Table of computed longitudinal speed of sound and shear modulus for crystals of space group P-4m2

We report the longitudinal speed of sound and shear modulus of 14 crystals of space group P-4m2. Every value results from a calculation with PET-OMat-S in UPET 0.3.1.

| crystal | longitudinal speed of sound (km/s) | shear modulus (GPa) |
|---|---|---|
| Sc2Co3Ru3C2 | 6.715 | 111.5 |
| RuW7 | 4.876 | 109.0 |
| Al2PN | 8.812 | 69.0 |
| Fe3Co3Pb2C2 | 4.379 | 64.1 |
| AlBAs2 | 6.384 | 60.3 |
| TaSiC2 | 5.824 | 57.1 |
| Si11Sn | 7.432 | 53.7 |
| HfVRu2O8 | 6.022 | 41.8 |
| Al2SbP | 5.670 | 35.1 |
| SiGeSn2 | 4.290 | 31.0 |
| HfSnS4 | 3.873 | 25.7 |
| GaAgTe2 | 3.285 | 15.9 |
| AlAgTe2 | 3.518 | 15.8 |
| Cd2TeSe | 3.285 | 14.2 |

The shear modulus and the longitudinal speed of sound follow a common trend: where the shear modulus is higher, the longitudinal speed of sound is usually higher too. The trend does not hold for RuW7 and Si11Sn. Although the shear modulus of RuW7 is higher (109.0 GPa against 53.7 GPa), its longitudinal speed of sound is lower (4.876 km/s against 7.432 km/s). We split the table into the 3 crystals that contain tellurium and the others. Their mean longitudinal speed of sound is 3.363 km/s and 5.843 km/s, respectively.